## Crystals of three elements: minimum direct gap and formation energy

The table below lists the minimum direct gap and formation energy of 16 crystals of three elements, as calculated with PBEsol in VASP 6.6.1. The mean atomic mass in the table is not a result of the calculations. It follows directly from the chemical formula.

| crystal | structure | mean atomic mass (u) | minimum direct gap (eV) | formation energy (eV/atom) |
|---|---|---|---|---|
| Pb2SeS | Pmn2_1 | 131.36 | 0.164 | -0.536 |
| Cd7HgTe8 | Cm | 125.52 | 0.463 | -0.343 |
| BaAg2Se2 | P-3m1 | 102.20 | 0.472 | -0.852 |
| NaAgBr2 | P4/mmm | 72.67 | 2.512 | -1.022 |
| Na4HgAs2 | R-3m | 63.20 | 0.688 | -0.374 |
| Rb4GeS4 | P-43m | 60.30 | 2.217 | -0.979 |
| ScIn3N4 | P3m1 | 55.68 | 0.564 | -0.459 |
| CaTa2O6 | P4_2/mnm | 55.33 | 2.640 | -3.041 |
| Ge3Sn3N8 | Imm2 | 49.01 | 0.501 | 0.021 |
| GeSn3O8 | I-42m | 46.40 | 1.025 | -1.656 |
| SrZrO3 | R-3c | 45.37 | 3.720 | -3.409 |
| CaLiAs | P-6m2 | 40.65 | 1.047 | -0.917 |
| BaGeF6 | R-3m | 40.49 | 5.797 | -3.129 |
| Mg7Se3S4 | R3m | 38.23 | 2.619 | -1.323 |
| TiGeO4 | Pnc2 | 30.75 | 2.728 | -2.445 |
| ZnSO4 | Pnma | 26.91 | 4.023 | -1.519 |

The formation energy is highest for Ge3Sn3N8, which reaches 0.021 eV/atom, and lowest for SrZrO3, which has -3.409 eV/atom. The formation energy and the minimum direct gap tend to move in opposite directions: where the formation energy is higher, the minimum direct gap is mostly smaller. Consider, as a counterexample, NaAgBr2 and GeSn3O8. The formation energy is -1.022 eV/atom for NaAgBr2 and -1.656 eV/atom for GeSn3O8, whereas the minimum direct gap is 2.512 eV and 1.025 eV, so the minimum direct gap of NaAgBr2 is larger despite its higher formation energy. The 5 crystals that contain oxygen have a mean formation energy of -2.414 eV/atom, the others one of -0.901 eV/atom.